## Maximum zone-centre phonon frequency without LO shift, minimum optical phonon frequency and volume per atom across crystals of space group Pmm2

We calculate the maximum zone-centre phonon frequency without LO shift, minimum optical phonon frequency and volume per atom of 6 crystals of space group Pmm2 with AM05 in SIESTA and collect the values in the table below. We obtain the mean atomic mass from the formula, not from the calculations.

```
crystal,"max. phonon at Γ, no LO shift (cm⁻¹)",mean atomic mass (u),min. optical phonon at Γ (cm⁻¹),volume per atom (Å³)
InBSbAs,638.71,80.58,41.72,23.2
GaInAsP,322.19,72.61,68.25,24.4
GaTlAsP,309.75,95.00,49.71,25.4
TaGe2Pb,261.11,133.35,-81.24,25.5
BaPbPI,258.59,125.60,-32.64,47.3
GaCu6Sb,243.34,71.59,91.10,13.2
```

In most pairs of crystals, the one with the higher mean atomic mass also has the larger volume per atom. InBSbAs and GaInAsP go against this tendency: InBSbAs has the higher mean atomic mass (80.58 u against 72.61 u), yet its volume per atom is smaller (23.2 Å³ against 24.4 Å³).

By convention the table gives imaginary phonon frequencies as negative values. When one appears, we conclude that the structure is not stable in its present form.